### Table of distance to the site's neighbours, change in volume per atom, substitution energy and maximum atomic spin moment for point defects in crystals that contain phosphorus

We calculated distance to the site's neighbours, change in volume per atom, substitution energy and maximum atomic spin moment for 8 point defects in crystals that contain phosphorus. The method was r2SCAN. The program was VASP. The results are listed below.

| crystal | crystal structure | defect | mean distance to neighbours (Å) | change in volume (%) | substitution energy (eV) | max. spin moment of an atom (μB) |
|---|---|---|---|---|---|---|
| MoP | WC type | Gd-doped, cell of 36 atoms | 2.61 | 2.683 | 0.771 | 6.79 |
| Al4As3P | P-43m | Ni-doped, cell of 32 atoms | 2.35 | −0.858 | 2.406 | 1.33 |
| InP | zinc blende | Ta-doped, cell of 32 atoms | 2.45 | −0.532 | 1.421 | 1.06 |
| Y2PF3 | Cmmm | C-doped, cell of 24 atoms | 2.55 | −3.886 | 3.568 | 0.36 |
| CsBa2PI2 | P-6m2 | Te-doped, cell of 24 atoms | 3.61 | 0.014 | 1.302 | 0.20 |
| KPTeH2O3 | Cm | Si-doped, cell of 32 atoms | 1.64 | 1.326 | −0.919 | 0.19 |
| Sr3P4 | Fdd2 | S-doped, cell of 28 atoms | 2.54 | 0.571 | −0.188 | 0.18 |
| LiZnPS4 | I-4 | Ge-doped, cell of 35 atoms | 2.20 | 1.174 | 1.286 | 0.09 |

The substitution energy ranges from −0.919 eV for Si-doped KPTeH2O3 to 3.568 eV for C-doped Y2PF3. Crystals with a higher substitution energy mostly have a smaller change in volume per atom. Compare Gd-doped MoP with Si-doped KPTeH2O3. The substitution energy of Gd-doped MoP, 0.771 eV, is higher than the −0.919 eV of Si-doped KPTeH2O3. The change in volume per atom of Gd-doped MoP, 2.683 %, is larger than the 1.326 % of Si-doped KPTeH2O3. This goes against the tendency.